Here we turn to 19 crystals that contain cadmium. Their density and mean nearest-neighbour distance, as listed in the table, come from calculations with PET-OMAD-S performed in UPET 0.3.1. The column for mean atomic mass stands apart from the others, being derived from the formula rather than calculated.

```
crystal               mean atomic mass (u)  density (g/cm³)  mean nearest-neighbour distance (Å)
CdSO4 (Pmn2_1)                       34.74             4.68                                1.613
ZnCdW2O8 (P2)                        56.12             7.93                                1.892
Li2CdSiO4 (C2/m)                     27.30             4.71                                1.898
Mg2CdWO6 (Imm2)                      44.09             4.95                                1.927
MgCd2O3 (P3m1)                       49.52             5.60                                2.080
MgHf2CdO6 (Pmn2_1)                   58.97             8.36                                2.081
CdPb2H6 (I4/mmm)                     59.21             8.03                                2.091
Al3GaCd2S8 (C2)                      45.14             3.39                                2.301
BaCdF4 (P4/mmm)                      54.29             5.63                                2.437
ZnCd3Se3S (Cm)                       83.95             5.42                                2.507
Zn2CdSn3Se3S3 (P31m)                 77.70             4.62                                2.509
Zn3Cd3Te5S (Cm)                     100.29             5.69                                2.594
Na2Cd3SeS3 (R3m)                     62.04             4.07                                2.604
CdBiS2Br (C2/m)                      93.08             6.37                                2.635
ZnCd4Te5 (Imm2)                     115.30             5.82                                2.740
BaCd2AsP (P4mm)                      93.61             5.35                                2.749
Cd4Se3S (Pm-3m)                      89.83             6.87                                2.790
Cs2CdPbCl6 (Fm-3m)                   79.81             4.20                                2.863
LaCd (CsCl type)                    125.66             7.19                                3.354
```

The mean nearest-neighbour distance ranges from 1.613 Å for CdSO4 to 3.354 Å for LaCd. Broadly speaking, mean atomic mass and mean nearest-neighbour distance move together: the crystals whose mean atomic mass is higher mostly show a larger mean nearest-neighbour distance. A comparison of Zn3Cd3Te5S with Cs2CdPbCl6 runs the other way. With 100.29 u against 79.81 u, the mean atomic mass of Zn3Cd3Te5S is higher, while its mean nearest-neighbour distance, 2.594 Å against 2.863 Å, is smaller.